For 6 crystals that contain germanium, the elastic constant C33, entropy at 298 K and shear modulus were calculated with PET-OMAD-S using UPET. The results are given in the table below.

\begin{tabular}{lrrrr}
\hline
crystal & structure & C33 (GPa) & entropy at 298 K (J/(K·mol of atoms)) & shear modulus (GPa) \\
\hline
SiGe & R-3m & 152 & 26 & 45.41 \\
SiGe5 & I-4m2 & 107 & 30 & 41.94 \\
CaGe2 & CdI2 type & 62 & 37 & 27.17 \\
SiGe2Pb & P-4m2 & 80 & 37 & 24.46 \\
ZnGeP2 & I-42d & 123 & 27 & 47.01 \\
SiGe2Sn & P-4m2 & 86 & 34 & 28.41 \\
\hline
\end{tabular}

The entropy at 298 K tended to be lower where the shear modulus was higher, with some exceptions. An exception was ZnGeP2, whose shear modulus of 47.01 GPa exceeded the 45.41 GPa of SiGe, while its entropy at 298 K of 27 J/(K·mol of atoms) was higher than the 26 J/(K·mol of atoms) of SiGe. The shear modulus was highest for ZnGeP2 (47.01 GPa) and lowest for SiGe2Pb (24.46 GPa).